Calculated values: elastic constant C44 and volume per atom of crystals that contain cobalt

For 11 crystals that contain cobalt, the elastic constant C44 and volume per atom were computed with PET-OMat-S using UPET, and the results are given in the table. Unlike the other columns, the mean atomic mass is derived from the formula rather than from the calculations.

| crystal | structure | C44 (GPa) | mean atomic mass (u) | volume per atom (Å³) |
|---|---|---|---|---|
| LiAlCo4Se8 | F-43m | 34.3 | 64 | 19.0 |
| Na2FeCoAs2 | P-4m2 | 24.2 | 52 | 17.8 |
| Ti2AlCo | P4/mmm | 54.8 | 45 | 14.7 |
| Co4Pt5 | I4/mmm | 117.8 | 135 | 13.7 |
| TaCoNiRu | F-43m | 105.6 | 100 | 13.6 |
| AlInCo2Cu2 | P-6m2 | 26.0 | 64 | 13.5 |
| TiCo | CsCl type | 66.1 | 53 | 13.3 |
| CoNiMo2 | P4/mmm | 61.7 | 77 | 13.3 |
| Al4CoNiIr2 | P4/mmm | 123.1 | 76 | 12.9 |
| Co2Ni2Pt | R-3m | 83.7 | 86 | 12.1 |
| Ta2Co9Mo | R-3m | 104.1 | 82 | 11.8 |

The highest elastic constant C44 belongs to Al4CoNiIr2 (123.1 GPa), the lowest to Na2FeCoAs2 (24.2 GPa). Across the table, the mean atomic mass is usually higher where the elastic constant C44 is higher. The tendency does not hold for Al4CoNiIr2 and Co2Ni2Pt: Al4CoNiIr2 has the higher elastic constant C44 of the two, 123.1 GPa against 83.7 GPa, but its mean atomic mass, 76 u, is lower than that of Co2Ni2Pt, 86 u. Taken as a group, the 4 crystals that contain nickel average 93.5 GPa in elastic constant C44. The others average 61.0 GPa. From calculations alone, it cannot be told whether all of these crystals can be made, and a number of them exist only on paper.